The table below lists 10 point defects in crystals that contain aluminium with their change in volume per atom and density of states near the Fermi level. All values were calculated with r2SCAN+SOC in the unnamed plane-wave code.

| crystal | crystal structure | defect | change in volume (%) | DOS within 0.4 eV of the Fermi level (states/eV per atom) |
|---|---|---|---|---|
| TaAl3 | I4/mmm | Mo-doped, cell of 36 atoms | −0.6 | 0.181 |
| Al3Cu2 | P-3m1 | Zn-doped, cell of 30 atoms | −0.1 | 0.231 |
| Ti4AlRu5 | P4/mmm | 12.5% Hf | 1.8 | 0.279 |
| Al2Cu | I4/mcm | 3.12% Sb | 1.4 | 0.291 |
| Nb2Al3Cu | P6_3/mmc | 25% Pd | 0.9 | 0.345 |
| Nb2AlC | P6_3/mmc | 12.5% Cd | 1.2 | 0.364 |
| TiAlCu2 | Heusler | Zr-doped, cell of 32 atoms | 1.5 | 0.407 |
| Al | I4/mmm | 6.25% Ru | −2.9 | 0.421 |
| AlCo | CsCl type | In-doped, cell of 32 atoms | 2.1 | 0.477 |
| AlRu | CsCl type | W-doped, cell of 32 atoms | 0.8 | 0.668 |

The largest change in volume per atom in the table belongs to In-doped AlCo, with 2.1 %, and the smallest to Al with 6.25% Ru, with −2.9 %. If you sort the crystals by change in volume per atom, the density of states near the Fermi level does not rise or fall in any clear pattern.